Here we collect formation energy, effective electron mass and minimum direct gap of 8 crystals of three elements, each value calculated with PBE using GPAW 26.7.0.

```
crystal         structure  formation energy (eV/atom)  electron mass (mₑ)  minimum direct gap (eV)
HfSiO4               P2_1                      -2.920                 0.7                     4.70
YIn2N3               Immm                      -0.359                 0.1                     0.52
HfTiC2             P6_3mc                      -0.380                 0.4                     0.69
ScGaO3                R3m                      -2.452                 0.3                     1.93
AlAgTe2             I-42d                      -0.362                 0.1                     1.04
YAgSe2               P3m1                      -1.087                 0.2                     1.01
In2ICl             P4/mmm                      -0.663                 0.4                     1.04
CaHfO3   cubic perovskite                      -3.171                 0.5                     3.99
```

The formation energy and the minimum direct gap tend to move in opposite directions: a higher formation energy usually comes with a smaller minimum direct gap. Compare AlAgTe2 with YAgSe2: the formation energy of AlAgTe2 is higher (-0.362 eV/atom against -1.087 eV/atom), and still its minimum direct gap is larger, at 1.04 eV against 1.01 eV. We split the table: 3 crystals contain oxygen and average -2.848 eV/atom for the formation energy, the remaining ones -0.570 eV/atom.